Calculations with PBEsol+D3(BJ) in GPAW 26.7.0 give the band gaps of 7 crystals that contain sulfur, collected in the table. The structures used here were obtained from an earlier relaxation with PBE+D3(BJ). Mean atomic masses follow from the composition and are not outputs of the calculations.

| crystal | band gap (eV) | mean atomic mass (u) |
|---|---|---|
| SiS2 (Ibam) | 2.52 | 31 |
| ZnPS3 (C2/m) | 1.95 | 39 |
| GaS (P6_3/mmc) | 1.45 | 51 |
| Bi2Sb2TeSe3S2 (Pm) | 0.16 | 109 |
| Ga2In2TeSeS2 (P3) | 0.00 | 80 |
| Ga2In2TeS3 (R3m) | 0.00 | 74 |
| Sn2Te2SeS (P2/m) | 0.00 | 101 |

Crystals with a higher mean atomic mass tend to have a smaller band gap. Compared with Ga2In2TeSeS2, Bi2Sb2TeSe3S2 has a higher mean atomic mass, 109 u against 80 u, and nevertheless a larger band gap, 0.16 eV against 0.00 eV. Averaged over the 4 crystals that contain tellurium, the band gap is 0.04 eV. The remaining crystals average 1.97 eV.

PBEsol+D3(BJ) tends to underestimate band gaps relative to experiment.